# Crystals of space group C2/m that contain nitrogen, calculated band gaps

We ran LDA calculations in CP2K for 18 crystals of space group C2/m that contain nitrogen. The table shows the resulting band gaps. Structure relaxation was done separately, with r2SCAN. Mean atomic masses were not calculated. They were taken from the formulas. Whether each of these crystals can be made is an open question here. These calculations do not answer it. Some have never been made.

| crystal | mean atomic mass (u) | band gap (eV) |
|---|---|---|
| YSc8Ga2InN12 | 36.29 | 0.33 |
| YAl2GaN4 | 33.58 | 1.71 |
| ZrTi2N3 | 38.16 | 0.00 |
| Sc3AlN4 | 27.23 | 0.18 |
| YScIn2N4 | 52.44 | 1.78 |
| LaSc6InN8 | 39.72 | 0.00 |
| ZrMo5N6 | 54.58 | 0.00 |
| Sc5GaN6 | 31.55 | 0.35 |
| YSc2In2N5 | 47.85 | 1.28 |
| YScInN3 | 48.45 | 1.10 |
| YSc8Ga2BiN12 | 40.21 | 0.00 |
| YSc2Al2N5 | 30.28 | 0.66 |
| YScN2 | 40.47 | 0.00 |
| Al3In5N8 | 47.94 | 1.05 |
| B2AsN | 27.64 | 0.00 |
| LaSc6GaN8 | 36.90 | 0.00 |
| Sc2GaIn2N5 | 45.93 | 1.36 |
| LaSc6AlN8 | 34.23 | 0.00 |

Sorting by mean atomic mass does not bring any clear order into the band gap. The mean band gap is 0.99 eV for the 7 crystals that contain indium. It is 0.26 eV for all other entries.